# Lattice parameter a and minimum direct gap of crystals of space group R-3m that contain oxygen

Table of lattice parameter a and minimum direct gap for 7 crystals of space group R-3m that contain oxygen. The calculations were done in SIESTA with PBE+D3. For the mean atomic mass, the formula is all we need, so it isn't a result of the calculations.

| crystal | a (Å) | mean atomic mass (u) | minimum direct gap (eV) |
|---|---|---|---|
| NaAlO2 | 2.8766 | 20 | 5.0 |
| Bi2SO2 | 3.8006 | 96 | 1.6 |
| NaLaO2 | 3.6677 | 48 | 4.4 |
| LiAlO2 | 2.8100 | 16 | 6.4 |
| KBiO2 | 3.6235 | 70 | 1.6 |
| Bi2SeO2 | 3.8486 | 106 | 1.4 |
| InCuO2 | 3.3493 | 53 | 0.5 |

Mean atomic mass and lattice parameter a tend to go up together here: where the mean atomic mass is higher, the lattice parameter a is mostly larger as well. Not every pair follows it. For KBiO2 the mean atomic mass is 70 u and for NaLaO2 it is 48 u, but the lattice parameter a of KBiO2 (3.6235 Å) is smaller than that of NaLaO2 (3.6677 Å).